Values of band gaps for 7 crystals of space group P1 that contain germanium. They were calculated in VASP with PBEsol. Unlike the other columns, the mean atomic mass is derived from the formula.

```
crystal   mean atomic mass (u)  band gap (eV)
Nb2GeSb4                 106.5           0.00
Ge                        72.6           0.00
Ge16N                     69.2           0.00
SiGe3                     61.5           3.71
Si3Ge5                    55.9           0.12
Si3Ge                     39.2           0.21
NaGeH5                    14.4           2.99
```

A larger band gap mostly goes with a lower mean atomic mass in this table. Compare SiGe3 with Si3Ge. SiGe3 has the larger band gap (3.71 eV against 0.21 eV), but its mean atomic mass is higher (61.5 u against 39.2 u).

Measured band gaps are usually larger than those from PBEsol.